### A look at antimony vacancies through their defect formation energy and outward shift of the neighbours

The table below lists the defect formation energy and outward shift of the neighbours of 13 antimony vacancies, all calculated with PBEsol in the unnamed code.

```json
[
  {"crystal": "AlB5Sb6", "crystal structure": "P3m1", "defect": "Sb vacancy (site 3 of 6), cell of 47 atoms", "defect formation energy (eV)": 2.634, "mean outward shift of neighbours (Å)": 0.94},
  {"crystal": "Sb4Te3Se3", "crystal structure": "C2/m", "defect": "Sb vacancy (site 2 of 2), cell of 29 atoms", "defect formation energy (eV)": 1.502, "mean outward shift of neighbours (Å)": 0.07},
  {"crystal": "ZrHfSbAs", "crystal structure": "P6_3mc", "defect": "Sb vacancy, cell of 31 atoms", "defect formation energy (eV)": 3.739, "mean outward shift of neighbours (Å)": 0.03},
  {"crystal": "Th2SbN2", "crystal structure": "I4/mmm", "defect": "Sb vacancy, −2% biaxial strain in the (001) plane, cell of 24 atoms", "defect formation energy (eV)": 1.270, "mean outward shift of neighbours (Å)": -0.03},
  {"crystal": "GaIn3Sb3P", "crystal structure": "Pmm2", "defect": "Sb vacancy (site 1 of 3), cell of 31 atoms", "defect formation energy (eV)": 2.075, "mean outward shift of neighbours (Å)": -0.24},
  {"crystal": "ZnSnSbAs", "crystal structure": "R3m", "defect": "Sb vacancy, cell of 27 atoms", "defect formation energy (eV)": 1.113, "mean outward shift of neighbours (Å)": -0.24},
  {"crystal": "Ga4In2Sb5As", "crystal structure": "Pm", "defect": "Sb vacancy (site 2 of 5), cell of 23 atoms", "defect formation energy (eV)": 2.522, "mean outward shift of neighbours (Å)": -0.25},
  {"crystal": "CsMnSb", "crystal structure": "P4/nmm", "defect": "Sb vacancy, cell of 23 atoms", "defect formation energy (eV)": 3.354, "mean outward shift of neighbours (Å)": -0.26},
  {"crystal": "AlGaSbP", "crystal structure": "Cm", "defect": "Sb vacancy, −1.5% biaxial strain in the (10-10) plane, cell of 35 atoms", "defect formation energy (eV)": 1.885, "mean outward shift of neighbours (Å)": -0.37},
  {"crystal": "GaInSb2", "crystal structure": "Cm", "defect": "Sb vacancy (next to 4 In and 2 Sb), cell of 31 atoms", "defect formation energy (eV)": 0.686, "mean outward shift of neighbours (Å)": -0.42},
  {"crystal": "GaIn4Sb5", "crystal structure": "R3m", "defect": "Sb vacancy (site 2 of 5), cell of 29 atoms", "defect formation energy (eV)": 2.247, "mean outward shift of neighbours (Å)": -0.54},
  {"crystal": "Al3Ga4Sb7", "crystal structure": "R3m", "defect": "Sb vacancy (site 3 of 7), cell of 41 atoms", "defect formation energy (eV)": 3.040, "mean outward shift of neighbours (Å)": -0.56},
  {"crystal": "Ga3In2Sb5", "crystal structure": "R3m", "defect": "Sb vacancy (site 1 of 5), cell of 29 atoms", "defect formation energy (eV)": 1.786, "mean outward shift of neighbours (Å)": -0.58}
]
```

The highest defect formation energy belongs to the Sb vacancy in ZrHfSbAs (3.739 eV), while the Sb vacancy in GaInSb2 has the lowest (0.686 eV). The outward shift of the neighbours does not appear to follow the defect formation energy in any clear way for this set of crystals. These defects carry no charge, and their energies are calculated for atoms exchanged with the pure elements.